Listed below are the electron affinity, ionisation energy and minimum direct gap of 18 single layers, as calculated with LDA in GPAW. All structures were first relaxed with PBEsol, and these relaxed structures were used here.

| crystal | electron affinity (eV) | ionisation energy (eV) | minimum direct gap (eV) |
|---|---|---|---|
| AlBN2 | 1.58 | 5.7 | 4.10 |
| PbO | 2.35 | 5.0 | 2.89 |
| KBiCl4 | 5.01 | 7.6 | 2.74 |
| CdGeCl6 | 5.10 | 7.6 | 2.51 |
| MoS2 | 4.42 | 6.2 | 1.81 |
| AlBP2 | 3.64 | 5.3 | 1.71 |
| AlBAs2 | 3.80 | 5.2 | 1.52 |
| SrBiO2F | 3.65 | 5.0 | 1.39 |
| PtSnSe4 | 4.89 | 5.6 | 1.19 |
| MoTe2 | 3.91 | 5.1 | 1.15 |
| BiSb3Te6 | 4.58 | 5.3 | 1.05 |
| BiSb3S6 | 5.46 | 6.1 | 1.03 |
| BiSb3Se6 | 5.23 | 5.7 | 0.88 |
| SrBiTe2F | 4.66 | 5.5 | 0.83 |
| SrBiSe2F | 4.76 | 5.4 | 0.67 |
| CdGeI6 | 5.64 | 5.9 | 0.31 |
| TaRhS4 | 5.70 | 6.0 | 0.30 |
| NbRhS4 | 5.84 | 6.0 | 0.16 |

AlBN2 and PtSnSe4 have nearly the same ionisation energy (5.7 eV and 5.6 eV) but clearly different electron affinity: 1.58 eV against 4.89 eV. As a tendency, ionisation energy and electron affinity rise together. Entries with a higher ionisation energy generally show a larger electron affinity. Against this tendency, MoS2 has a higher ionisation energy than BiSb3Se6 (6.2 eV against 5.7 eV) but a smaller electron affinity (4.42 eV against 5.23 eV).